## Computed formation energy and mean nearest-neighbour distance for crystals of four elements

For 14 crystals of four elements, the formation energy and mean nearest-neighbour distance given here were obtained from PBEsol calculations carried out with VASP. The column of mean atomic masses is taken from the formulas and does not come from the calculations.

| crystal | structure | formation energy (eV/atom) | mean nearest-neighbour distance (Å) | mean atomic mass (u) |
|---|---|---|---|---|
| Y4Hf3TiO14 | R-3m | -3.627 | 2.07 | 52.86 |
| K3VBi2O9 | P4/mmm | -1.467 | 2.15 | 48.68 |
| BaTi2PbS6 | P4/mmm | -1.254 | 2.55 | 63.26 |
| KScI2N2 | P4/mbm | -1.029 | 2.31 | 60.98 |
| Zr2WMo3N6 | Cm | -0.922 | 2.17 | 61.52 |
| HfTiSiC | R3m | -0.765 | 2.30 | 66.61 |
| Ti2Al6CuPt3 | Cmmm | -0.690 | 2.69 | 75.53 |
| Cu2SiSeS2 | Imm2 | -0.432 | 2.20 | 49.71 |
| Ta3Mo3Si2C4 | P3m1 | -0.422 | 2.23 | 77.91 |
| TaWSi2Ge2 | Cm | -0.307 | 2.65 | 94.37 |
| SiGeSn2S8 | Imm2 | -0.209 | 2.34 | 49.55 |
| AgSbTeO | P3m1 | -0.153 | 2.43 | 93.31 |
| W2MoSiGe5 | C2 | -0.080 | 2.61 | 94.98 |
| Zn2Pb2As3P | R3m | 0.048 | 2.51 | 100.11 |

The formation energy ranges from -3.627 eV/atom for Y4Hf3TiO14 up to 0.048 eV/atom for Zn2Pb2As3P. In general, a higher mean atomic mass goes along with a higher formation energy in this set.

This is not without exceptions. BaTi2PbS6, whose mean atomic mass of 63.26 u is higher than that of SiGeSn2S8 (49.55 u), has a formation energy of -1.254 eV/atom, which is lower than the -0.209 eV/atom of SiGeSn2S8. Taken separately, the 3 crystals that contain oxygen average -1.749 eV/atom in formation energy, and the rest average -0.551 eV/atom.